Calculated net spin moment per atom and density of states near the Fermi level of crystals that contain oxygen

Scope: 9 crystals that contain oxygen. Quantities: net spin moment per atom and density of states near the Fermi level. Method: LDA, run in Quantum ESPRESSO. The crystal structures were relaxed beforehand with a different method, PBEsol. Unlike the other columns, the mean atomic mass is fixed by the formula alone.

```
crystal,structure,mean atomic mass (u),net moment per atom (μB),DOS within 0.2 eV of the Fermi level (states/eV per atom)
CoHgO2,R3m,72.88,0.1,0.7
Sr2HfRuO6,C2/m,55.08,0.2,0.3
BaHfFe2O6,P4/mmm,52.35,0.4,0.5
Sr2CoWO6,Fm-3m,51.40,0.3,0.4
MnCdO2,P3m1,49.84,1.2,0.1
NbRuO4,Cmmm,43.00,0.0,0.7
MoO2,P4_2/mnm,42.65,0.0,1.1
ScMnO3,P6_3/mmc,29.58,0.7,0.1
MnO2,Pnnm,28.98,0.0,0.3
```

The density of states near the Fermi level and the net spin moment per atom tend to move in opposite directions. Where the density of states near the Fermi level is higher, the net spin moment per atom is mostly smaller. The tendency does not hold for BaHfFe2O6 and MnO2. Although BaHfFe2O6 has the higher density of states near the Fermi level, 0.5 states/eV per atom against 0.3 states/eV per atom, its net spin moment per atom of 0.4 μB is larger than the 0.0 μB of MnO2. Averaged over the 3 crystals that contain manganese, the net spin moment per atom is 0.6 μB. Over the remaining crystals it is 0.2 μB.